A comparison of volume per atom and maximum atomic spin moment across crystals of space group Cm that contain oxygen

Calculations with r2SCAN in the unnamed plane-wave code provide the volume per atom and maximum atomic spin moment of 17 crystals of space group Cm that contain oxygen, which are set out in the table below.

| crystal | volume per atom (Å³) | max. spin moment of an atom (μB) |
|---|---|---|
| Gd3GaO6 | 15.0 | 6.90 |
| MgCoHg2O4 | 14.1 | 2.42 |
| MgCd2CoO4 | 13.9 | 2.39 |
| Ta3MoO8 | 13.2 | 1.22 |
| Ta2VMoO8 | 13.1 | 1.69 |
| Hf2TiVO8 | 13.0 | 0.75 |
| TiNb2VO8 | 12.7 | 1.49 |
| TaV2MoO8 | 12.7 | 1.49 |
| HfTiNbVO8 | 12.5 | 1.51 |
| Li4Nb3Mn3Te2O16 | 12.3 | 4.10 |
| MnZn5O6 | 12.0 | 3.96 |
| NbV3O8 | 12.0 | 1.23 |
| HfTiV2O8 | 11.9 | 0.79 |
| Zn5FeO6 | 11.9 | 3.34 |
| Zn5CoO6 | 11.8 | 2.43 |
| Zn5CuO6 | 11.7 | 0.63 |
| Li4Co3OF8 | 9.4 | 2.62 |

Within this set, Gd3GaO6 has the largest maximum atomic spin moment, at 6.90 μB, whereas Zn5CuO6 has the smallest maximum atomic spin moment, at 0.63 μB. For the crystals considered here, knowing the maximum atomic spin moment says little about the volume per atom, as no consistent relation between them can be seen.